Worked example: net spin moment per atom and density of states near the Fermi level of films with (001) faces

Using LDA as implemented in Quantum ESPRESSO, the net spin moment per atom and density of states near the Fermi level were calculated for 10 films with (001) faces. The results are shown below.

| crystal | crystal structure | film | net moment per atom (μB) | DOS within 0.2 eV of the Fermi level (states/eV per atom) |
|---|---|---|---|---|
| MnZnSe2(001) | – | 10 Å, Zn at the surface | 1.036 | 0.45 |
| Ti3Se2O4(001) | – | 9 Å, Se at the surface | 0.067 | 0.52 |
| MnGe(001) | P2_13 | 6.9 Å | 0.884 | 0.70 |
| MnSe(001) | – | 10 Å, Mn at the surface | 1.957 | 0.83 |
| Ti4AlSi3(001) | – | 10 Å, Al at the surface | 0.076 | 0.93 |
| Ti4CuSi3(001) | – | 10 Å, Cu at the surface | 0.025 | 0.97 |
| Co4Cu(001) | Immm | 18.2 Å | 1.278 | 1.02 |
| Fe(001) | bcc | 13.8 Å | 2.167 | 1.28 |
| CoNi2CuPt2(001) | – | 12 Å, Co at the surface | 0.548 | 1.33 |
| FeNi4(001) | Immm | 6.1 Å | 1.024 | 1.71 |

If we sort the crystals by net spin moment per atom, the density of states near the Fermi level goes up and down without a clear pattern. The net spin moment per atom is 1.036 μB for MnZnSe2(001) and 1.024 μB for FeNi4(001), nearly the same. The density of states near the Fermi level, however, is 0.45 states/eV per atom for the first and 1.71 states/eV per atom for the second.